For 9 point defects in crystals that contain nickel, the density of states near the Fermi level and distance to the site's neighbours were calculated in CP2K at the LDA level and are listed in the table.

| crystal | crystal structure | defect | DOS within 0.4 eV of the Fermi level (states/eV per atom) | mean distance to neighbours (Å) |
|---|---|---|---|---|
| NiSi2 | R-3m | 12.5% Sb, −2% biaxial strain in the (111) plane | 0.34 | 2.6344 |
| CoNiSi4 | R-3m | 25% As | 0.35 | 2.5821 |
| NiSi | P2_13 | 25% Sn | 0.42 | 2.5487 |
| Ni2Cu2N | P4/mmm | 25% Al | 0.46 | 1.9087 |
| Ti3NiSi4 | Pm | 6.25% Ge | 0.51 | 2.5857 |
| Ti4Ni4Si3Ge | Pm | 25% Sc | 0.62 | 2.7255 |
| NiS | NiAs type | 8.33% P, −1.5% biaxial strain in the (0001) plane | 0.65 | 2.2538 |
| Ni2B | I4/mcm | 12.5% Ga | 0.66 | 2.2645 |
| Zr2Ni | I4/mcm | 12.5% Cu, +1.2% biaxial strain in the (001) plane | 1.06 | 2.7020 |

The density of states near the Fermi level and the distance to the site's neighbours show no clear relation in this table.